Band gap and electron affinity of films that contain nitrogen

The table below has 12 films that contain nitrogen in it. The columns are band gap and electron affinity. None of it is measured. It all comes from PBEsol runs in VASP. The structures weren't relaxed with the same method. That was done beforehand with PBE.

```
crystal	crystal structure	film	band gap (eV)	electron affinity (eV)
Sc2GaN3(10-10)	P-3m1	5.5 Å	1.97	3.41
Al3AsN2(100)	Imm2	6.6 Å	1.75	3.60
YAl6In2N9(11-20)	–	10 Å, Y at the surface	1.44	2.63
Al2PN(11-20)	R3m	7.0 Å	1.30	4.01
Sc2InN3(110)	I4/mmm	9.2 Å	1.06	3.09
ScAlN2(110)	P4/mmm	4.3 Å	1.04	2.57
Sc3AlN4(010)	C2/m	7.8 Å	0.61	2.92
YIn2N3(010)	Immm	9.7 Å	0.32	3.83
In2PN(11-20)	P3m1	9.7 Å	0.31	4.79
Sn3N4(0001)	P6_3/m	6.9 Å	0.24	5.62
B2PN(11-20)	R3m	8.7 Å	0.18	4.68
Ge2SnN4(010)	P2_1/m	8.1 Å	0.16	5.66
```

Put the band gap next to the electron affinity. Mostly, when one goes up, the other goes down. But look at Sc2GaN3(10-10) and ScAlN2(110). Sc2GaN3(10-10) has the larger band gap, 1.97 eV against 1.04 eV. Yet its electron affinity is larger: 3.41 eV against 2.57 eV. Mean electron affinity: 3.00 eV for the 4 crystals that contain scandium, 4.35 eV for the others. The electron affinity runs from 2.57 eV for ScAlN2(110) up to 5.66 eV for Ge2SnN4(010).